Computed transverse speed of sound, density and formation energy, crystals of space group Pm that contain silicon

Below are calculated values of transverse speed of sound, density and formation energy for 7 crystals of space group Pm that contain silicon. All calculations used SevenNet-l3i5 in SevenNet.

```
crystal     transverse speed of sound (km/s)  density (g/cm³)  formation energy (eV/atom)
TiV3Pd4Si4                             2.744             7.13                     -0.5906
NiPt3Si3Ge                             1.743            11.10                     -0.5828
Ni3IrSi4                               2.533             7.75                     -0.5606
HfTiMo2Si8                             2.827             6.10                     -0.4877
Ti4W3MoSi8                             2.971             7.61                     -0.4625
NiPt4W2Si5                             1.822            12.50                     -0.4380
CoNi2AuSi4                             2.204             7.55                     -0.3343
```

The transverse speed of sound is highest for Ti4W3MoSi8, at 2.971 km/s, and lowest for NiPt3Si3Ge, at 1.743 km/s. Most crystals with a higher density show a lower transverse speed of sound. Ti4W3MoSi8 departs from the tendency relative to TiV3Pd4Si4: a higher density (7.61 g/cm³ against 7.13 g/cm³) with a higher transverse speed of sound (2.971 km/s against 2.744 km/s). The density of Ti4W3MoSi8, 7.61 g/cm³, is close to that of CoNi2AuSi4, 7.55 g/cm³. Their transverse speeds of sound differ clearly: 2.971 km/s against 2.204 km/s. The 3 crystals that contain titanium have a mean transverse speed of sound of 2.847 km/s. The others average 2.075 km/s.